The table below lists the density and maximum zone-centre phonon frequency without LO shift of 9 crystals that contain niobium, which I calculated with PET-OMat-S in UPET. Unlike the other columns, the mean atomic mass follows directly from the formula.

```json
[
  {"crystal": "NbMoO5 (I4mm)", "density (g/cm³)": 3.377, "mean atomic mass (u)": 38, "max. phonon at Γ, no LO shift (cm⁻¹)": 908.76},
  {"crystal": "NbBC2 (P3m1)", "density (g/cm³)": 5.083, "mean atomic mass (u)": 32, "max. phonon at Γ, no LO shift (cm⁻¹)": 726.25},
  {"crystal": "NbTeO (Pmn2_1)", "density (g/cm³)": 7.061, "mean atomic mass (u)": 79, "max. phonon at Γ, no LO shift (cm⁻¹)": 458.05},
  {"crystal": "Nb4Se3S (P-6m2)", "density (g/cm³)": 7.559, "mean atomic mass (u)": 80, "max. phonon at Γ, no LO shift (cm⁻¹)": 326.54},
  {"crystal": "Nb3Co3Si2Ge (P-6)", "density (g/cm³)": 7.789, "mean atomic mass (u)": 65, "max. phonon at Γ, no LO shift (cm⁻¹)": 408.50},
  {"crystal": "Nb3V3Fe2 (R3m)", "density (g/cm³)": 7.852, "mean atomic mass (u)": 68, "max. phonon at Γ, no LO shift (cm⁻¹)": 280.00},
  {"crystal": "Nb2Cu3 (I4/mmm)", "density (g/cm³)": 8.526, "mean atomic mass (u)": 75, "max. phonon at Γ, no LO shift (cm⁻¹)": 214.69},
  {"crystal": "Nb3V3Ru2 (R3m)", "density (g/cm³)": 8.599, "mean atomic mass (u)": 79, "max. phonon at Γ, no LO shift (cm⁻¹)": 279.70},
  {"crystal": "TaNb3Co12 (P4/mmm)", "density (g/cm³)": 10.028, "mean atomic mass (u)": 73, "max. phonon at Γ, no LO shift (cm⁻¹)": 247.61}
]
```

Sorting by maximum zone-centre phonon frequency without LO shift roughly reverses the order by density, since higher maximum zone-centre phonon frequencies without LO shift tend to come with lower densities. One pair that does not fit is Nb3Co3Si2Ge (maximum zone-centre phonon frequency without LO shift 408.50 cm⁻¹, density 7.789 g/cm³) and Nb4Se3S (maximum zone-centre phonon frequency without LO shift 326.54 cm⁻¹, density 7.559 g/cm³). The maximum zone-centre phonon frequency without LO shift of Nb3Co3Si2Ge is higher, and still its density is higher.